**Films with (10-10) faces: calculated work function, density of states near the Fermi level and maximum atomic spin moment**

The table that follows reports the work function, density of states near the Fermi level and maximum atomic spin moment of 13 films with (10-10) faces, each calculated with PBEsol in GPAW 26.7.0. The calculations start from structures that had already been relaxed with PBE.

```
crystal	crystal structure	film	work function (eV)	DOS within 0.2 eV of the Fermi level (states/eV per atom)	max. spin moment of an atom (μB)
MnSb(10-10)	NiAs type	3.5 Å	4.48	0.46	3.421
Mn3Bi2As(10-10)	–	11 Å, As at the surface	4.61	0.48	3.572
Mn3Bi2P(10-10)	–	11 Å, P at the surface	4.65	0.51	3.552
MnBi(10-10)	NiAs type	11.2 Å	4.31	0.52	3.585
AlCo(10-10)	R-3m	4.7 Å	4.20	0.75	1.384
Nb3Mn3As4P2(10-10)	–	9 Å, P at the surface	4.79	0.75	3.216
NbMnAs2(10-10)	–	9 Å, As at the surface	4.83	0.76	3.270
Nb3Mn3Bi2As4(10-10)	–	9 Å, Bi at the surface	4.49	0.78	3.343
Nb3Mn3Sn2As4(10-10)	–	9 Å, Sn at the surface	4.58	0.86	3.230
CoCu(10-10)	NiAs type	4.3 Å	4.04	0.89	1.706
FePt(10-10)	R-3m	4.7 Å	5.02	0.94	2.966
Co(10-10)	hcp	8.6 Å	3.84	1.00	1.784
Co4Rh(10-10)	–	11 Å, Rh at the surface	4.97	1.02	1.778
```

As a rule, though not without exceptions, a higher density of states near the Fermi level goes along with a smaller maximum atomic spin moment in this set. Compare FePt(10-10) with AlCo(10-10). The density of states near the Fermi level is higher for FePt(10-10) (0.94 states/eV per atom against 0.75 states/eV per atom), but the maximum atomic spin moment of FePt(10-10) is larger (2.966 μB against 1.384 μB).